The table that follows gathers 11 films with (11-20) faces together with their work function and density of states near the Fermi level. The values are not measured but calculated, with r2SCAN as implemented in GPAW. The geometries come from an earlier relaxation with PBE.

```
crystal         crystal structure                   film  work function (eV)  DOS within 0.2 eV of the Fermi level (states/eV per atom)
MoB2(11-20)                  R-3m                  9.1 Å               4.884                                                      0.410
Ca2P(11-20)                  R-3m                  6.2 Å               2.730                                                      0.492
TiTaSi2(11-20)               R-3m                  3.6 Å               4.502                                                      0.531
LiCuPb(11-20)            P6_3/mmc                  9.3 Å               4.226                                                      0.442
InAgAu3(11-20)               P3m1                  9.2 Å               4.631                                                      0.332
TaVC(11-20)                  P3m1                  7.6 Å               3.568                                                      0.692
MoC(11-20)                      –  7 Å, C at the surface               4.255                                                      0.428
TiAl(11-20)               WC type                 10.1 Å               3.456                                                      0.697
GaSe(11-20)             NiAs type                 13.4 Å               4.980                                                      0.189
YGa2(11-20)                P6/mmm                 10.6 Å               4.398                                                      0.595
Si4GePb(11-20)               P3m1                  6.1 Å               4.638                                                      0.244
```

I find that work function and density of states near the Fermi level tend to move in opposite directions: where the work function is larger, the density of states near the Fermi level is usually lower. A counterexample: TiTaSi2(11-20) (work function 4.502 eV, density of states near the Fermi level 0.531 states/eV per atom) and LiCuPb(11-20) (work function 4.226 eV, density of states near the Fermi level 0.442 states/eV per atom). The work function of TiTaSi2(11-20) is larger, yet its density of states near the Fermi level is higher. The work function ranges from 2.730 eV for Ca2P(11-20) to 4.980 eV for GaSe(11-20).